### Poisson's ratio, elastic constant C11 and lattice parameter a for a set of crystals of space group P-4m2 that contain selenium

For 9 crystals of space group P-4m2 that contain selenium, the Poisson's ratio, elastic constant C11 and lattice parameter a were calculated with the unnamed plane-wave code at the r2SCAN level and are given in the table.

| crystal | Poisson's ratio | C11 (GPa) | a (Å) |
|---|---|---|---|
| MgCdSe2 | 0.35 | 78 | 4.2796 |
| Zn2TeSe | 0.29 | 100 | 4.1786 |
| Cd2SeO | 0.40 | 114 | 4.1445 |
| InCuSe2 | 0.33 | 102 | 4.1260 |
| LiGa3As2Se2 | 0.26 | 117 | 3.9795 |
| Ga3CuAs2Se2 | 0.27 | 132 | 3.9795 |
| Zn2SeS | 0.30 | 124 | 3.9088 |
| Al3CuP2Se2 | 0.29 | 147 | 3.8909 |
| Zn2SeO | 0.34 | 164 | 3.7224 |

The elastic constant C11 is highest for Zn2SeO (164 GPa) and lowest for MgCdSe2 (78 GPa). For most crystals in the table, a larger lattice parameter a corresponds to a lower elastic constant C11. This does not hold for Cd2SeO and InCuSe2: Cd2SeO has the larger lattice parameter a of the two, 4.1445 Å compared with 4.1260 Å, while its elastic constant C11 of 114 GPa is higher than the 102 GPa of InCuSe2.